## Crystals that contain niobium compared by Fermi velocity and volume per atom

This table covers 8 crystals that contain niobium. Its columns hold the Fermi velocity and volume per atom, which we obtain from rev-vdW-DF2 calculations in Quantum ESPRESSO. We obtain the mean atomic mass from the formula alone, not from the calculations.

| crystal | mean atomic mass (u) | mean Fermi velocity (×10⁵ m/s) | volume per atom (Å³) |
|---|---|---|---|
| TaNbAg2 (P4/mmm) | 122.4 | 4.84 | 17.2 |
| TaNbRu2 (P4/mmm) | 119.0 | 3.89 | 15.8 |
| TaNbMo2 (P4/mmm) | 116.4 | 6.90 | 16.6 |
| NbAlW (P-6m2) | 101.2 | 4.46 | 16.7 |
| NbN (rock salt) | 53.5 | 8.62 | 10.7 |
| NbC (rock salt) | 52.5 | 8.02 | 11.2 |
| NbS2 (R-3m) | 52.3 | 4.34 | 19.7 |
| NbS2 (R3m) | 52.3 | 2.24 | 19.3 |

The volume per atom and the Fermi velocity mostly move in opposite directions in this table. TaNbAg2 and TaNbRu2 break the tendency. The volume per atom is larger for TaNbAg2 (17.2 Å³, against 15.8 Å³), while the Fermi velocity is higher for TaNbAg2 (4.84 ×10⁵ m/s, against 3.89 ×10⁵ m/s).